We ran PBE calculations in VASP 6.6.1 for 11 films with (11-20) faces. The table gives the resulting electron affinity, ionisation energy and band gap for each of them.

| crystal | crystal structure | film | electron affinity (eV) | ionisation energy (eV) | band gap (eV) |
|---|---|---|---|---|---|
| K4ZnP2(11-20) | R-3m | 11.3 Å | 2.15 | 2.711 | 0.559 |
| YScInN3(11-20) | P3m1 | 5.0 Å | 3.15 | 3.571 | 0.423 |
| AlGaB2N4(11-20) | P3m1 | 5.8 Å | 3.07 | 5.085 | 2.019 |
| CdMoSnO6(11-20) | P312 | 5.3 Å | 5.03 | 7.469 | 2.443 |
| CsRbI2(11-20) | – | 11 Å, Rb at the surface | 1.79 | 5.216 | 3.422 |
| Cd2SeS(11-20) | – | 8 Å, Se at the surface | 4.20 | 5.981 | 1.783 |
| Ga4SbAsP2(11-20) | R3m | 4.1 Å | 3.72 | 5.288 | 1.570 |
| MgCdTe2(11-20) | R3m | 13.9 Å | 3.88 | 5.547 | 1.670 |
| MgZn2HgO4(11-20) | P3m1 | 8.4 Å | 4.88 | 5.655 | 0.773 |
| KGdSeO(11-20) | R3m | 3.8 Å | 2.57 | 4.686 | 2.119 |
| HfAl2CdO6(11-20) | P-3m1 | 5.1 Å | 3.27 | 5.685 | 2.411 |

At the top of the range, the electron affinity of CdMoSnO6(11-20) is largest, at 5.03 eV. At the bottom sits CsRbI2(11-20), with 1.79 eV. Crystals with a higher ionisation energy mostly have a larger electron affinity as well, though the trend is not strict. An exception to this trend shows up with CsRbI2(11-20) and YScInN3(11-20). Although CsRbI2(11-20) has the higher ionisation energy of the two (5.216 eV against 3.571 eV), its electron affinity is smaller, at 1.79 eV against 3.15 eV. The 4 crystals that contain cadmium have a mean electron affinity of 4.09 eV, compared with 3.05 eV for the rest.